Results for maximum gap near the Fermi level and maximum shift of a host atom of point defects in crystals that contain aluminium

Calculated values of the maximum gap near the Fermi level and maximum shift of a host atom are given below for 7 point defects in crystals that contain aluminium. They were obtained with PBEsol, using VASP.

| crystal | crystal structure | defect | max. gap near the Fermi level (eV) | max. shift of a host atom (Å) |
|---|---|---|---|---|
| Li3AlGa2O6 | C2/m | Al-on-Ga antisite, cell of 36 atoms | 4.6 | 0.062 |
| InAlN2 | R3m | N vacancy (next to 1 Al and 3 In), cell of 27 atoms | 1.9 | 0.222 |
| ScAl2N3 | Cm | Al-on-Sc antisite (site 2 of 2), cell of 36 atoms | 3.6 | 0.202 |
| AlGaIn2O6 | R3 | In vacancy (site 1 of 2), cell of 39 atoms | 2.1 | 0.210 |
| Sc4AlInN6 | Cm | Sc vacancy (site 2 of 4), cell of 35 atoms | 1.3 | 0.150 |
| Sc2AlInO6 | R3 | In vacancy, cell of 39 atoms | 3.5 | 0.375 |
| InAlSb2 | P3m1 | Al-on-In antisite (site 1 of 3), cell of 36 atoms | 0.4 | 0.135 |

The largest maximum gap near the Fermi level in the table is found for the Al-on-Ga antisite in Li3AlGa2O6 (4.6 eV), and the smallest maximum gap near the Fermi level for the Al-on-In antisite in InAlSb2 (0.4 eV). The maximum shift of a host atom and the maximum gap near the Fermi level do not appear to be related in any clear way for the crystals listed here. Averaged over the 3 crystals that contain oxygen, the maximum gap near the Fermi level amounts to 3.4 eV. For the rest of the table the corresponding mean is 1.8 eV.